Below are the surface energy and mean nearest-neighbour distance for 7 films with (11-20) faces. All values were calculated with MACE-MPA-0 using MACE.

| crystal | crystal structure | film | surface energy (J/m²) | mean nearest-neighbour distance (Å) |
|---|---|---|---|---|
| AgAu2Pd(11-20) | P-6m2 | 8.7 Å | 1.02 | 2.80 |
| Si3C(11-20) | P3m1 | 8.4 Å | 0.85 | 2.00 |
| Ga2AsP(11-20) | P3m1 | 5.9 Å | 0.57 | 2.37 |
| CoPd(11-20) | R-3m | 6.7 Å | 1.66 | 2.51 |
| CoCuPt(11-20) | P3m1 | 6.6 Å | 1.79 | 2.47 |
| Si2GeC(11-20) | R3m | 6.9 Å | 0.73 | 2.01 |
| CaEu(11-20) | WC type | 11.7 Å | 0.44 | 3.90 |

For these crystals, the surface energy does not follow the mean nearest-neighbour distance in any clear way.